Calculated maximum gap near the Fermi level, distance to the site's neighbours and change in volume per atom: point defects in crystals that contain arsenic

Let me start with what is in the table: 17 point defects in crystals that contain arsenic and their maximum gap near the Fermi level, distance to the site's neighbours and change in volume per atom, each value from a GPAW 26.7.0 calculation with PBE.

| crystal | crystal structure | defect | max. gap near the Fermi level (eV) | mean distance to neighbours (Å) | change in volume (%) |
|---|---|---|---|---|---|
| Ga3BAs4 | P-43m | C-doped, cell of 32 atoms | 0.6 | 1.6130 | -3.8 |
| KAs4ClO6 | P6/mmm | Si-doped, cell of 36 atoms | 1.6 | 1.6738 | -0.5 |
| B6As | R-3m | 4.17% C | 2.5 | 1.7931 | -0.5 |
| Al5AsP4 | R3m | C-doped, cell of 30 atoms | 1.2 | 2.0169 | -3.5 |
| BAs | wurtzite | Se-doped, −2% biaxial strain in the (0001) plane, cell of 36 atoms | 1.0 | 2.1063 | -0.2 |
| AlGa5As6 | R3 | Si-doped, cell of 24 atoms | 0.3 | 2.4398 | -0.2 |
| Al3AsP2 | Cm | S-doped, cell of 24 atoms | 1.4 | 2.4484 | -1.6 |
| AlInAs2 | R3m | Zn-doped, −1.2% biaxial strain in the (0001) plane, cell of 28 atoms | 0.5 | 2.4690 | -0.4 |
| Al3SbAs2 | I-4m2 | Ge-doped, cell of 30 atoms | 1.0 | 2.4862 | -1.4 |
| Li4Zn4As3P | P-43m | Si-doped, cell of 24 atoms | 0.6 | 2.5176 | -0.6 |
| AlAs | zinc blende | Se-doped, cell of 32 atoms | 1.4 | 2.5884 | 0.0 |
| Al2AsP | P3m1 | Hg-doped, cell of 36 atoms | 1.4 | 2.6059 | 1.1 |
| GaAlAs2 | I-4m2 | Sn-doped, cell of 32 atoms | 0.5 | 2.6668 | 2.4 |
| K2AgAs | Cmcm | 12.5% Sn | 0.6 | 2.7042 | 2.3 |
| Al2Ga3As5 | R3m | Te-doped, cell of 30 atoms | 0.4 | 2.7258 | 2.6 |
| LiGaAsI | R3m | 25% Cd | 0.5 | 2.8455 | 5.9 |
| Ba2NaLiAs2 | P-62m | Sb-doped, cell of 36 atoms | 0.7 | 3.4157 | 1.5 |

Nothing in the table has a change in volume per atom above that of LiGaAsI with 25% Cd, 5.9 %, or below that of C-doped Ga3BAs4, -3.8 %. As a rough rule in this table, a larger change in volume per atom goes along with a larger distance to the site's neighbours, with some exceptions. Take Se-doped BAs and Si-doped Li4Zn4As3P, though. The change in volume per atom of Se-doped BAs is larger, -0.2 % to -0.6 %, but its distance to the site's neighbours, at 2.1063 Å, is smaller than the 2.5176 Å of Si-doped Li4Zn4As3P. On average, the 3 crystals that contain lithium come to a change in volume per atom of 2.3 %, while the remaining crystals average -0.3 %.